## Maximum shift of a host atom and outward shift of the neighbours of yttrium vacancies

We report the maximum shift of a host atom and outward shift of the neighbours of 17 yttrium vacancies. The values were obtained from PBE calculations in Quantum ESPRESSO.

| crystal | crystal structure | defect | max. shift of a host atom (Å) | mean outward shift of neighbours (Å) |
|---|---|---|---|---|
| Na3CaYSe4 | P-43m | Y vacancy, cell of 35 atoms | 0.692 | 0.692 |
| Y2SeO2 | P-3m1 | Y vacancy, cell of 29 atoms | 0.311 | 0.279 |
| YTaO4 | P2/c | Y vacancy, cell of 23 atoms | 0.291 | 0.159 |
| Y2ScAlN4 | P2/m | Y vacancy (site 1 of 2), cell of 31 atoms | 0.267 | 0.091 |
| LaYAl2O6 | R32 | Y vacancy, cell of 39 atoms | 0.235 | 0.235 |
| YSc2AlN4 | P2 | Y vacancy (site 1 of 2), cell of 31 atoms | 0.228 | 0.094 |
| Y2MgTe4 | P-6m2 | Y vacancy, cell of 27 atoms | 0.214 | -0.044 |
| YN | rock salt | Y vacancy, cell of 31 atoms | 0.173 | 0.173 |
| YSc2InN4 | R3m | Y vacancy, cell of 31 atoms | 0.157 | 0.135 |
| Y3Sc4InN8 | Pm | Y vacancy (site 3 of 3), cell of 31 atoms | 0.152 | 0.117 |
| YSc2N3 | C2/m | Y vacancy, cell of 23 atoms | 0.131 | 0.101 |
| Y3C2I | P-3m1 | Y vacancy (6-fold site), cell of 23 atoms | 0.128 | 0.127 |
| YSc3Al2N6 | P3m1 | Y vacancy, cell of 47 atoms | 0.108 | 0.092 |
| YAl2N3 | P-3m1 | Y vacancy, cell of 23 atoms | 0.096 | 0.083 |
| YBi | rock salt | Y vacancy, cell of 31 atoms | 0.058 | -0.058 |
| YPdSb | half-Heusler | Y vacancy, cell of 23 atoms | 0.044 | -0.006 |
| YB2 | P6/mmm | Y vacancy, cell of 23 atoms | 0.037 | -0.001 |

Across the table, the maximum shift of a host atom spans from 0.037 Å for the Y vacancy in YB2 up to 0.692 Å for the Y vacancy in Na3CaYSe4. Crystals with a larger maximum shift of a host atom tend to have a larger outward shift of the neighbours as well. A departure from this pattern appears for the Y vacancy in Y2ScAlN4 and the Y vacancy in YSc2InN4. The maximum shift of a host atom is larger for the Y vacancy in Y2ScAlN4 (0.267 Å) than for the Y vacancy in YSc2InN4 (0.157 Å), yet the outward shift of the neighbours is smaller for the Y vacancy in Y2ScAlN4 (0.091 Å) than for the Y vacancy in YSc2InN4 (0.135 Å).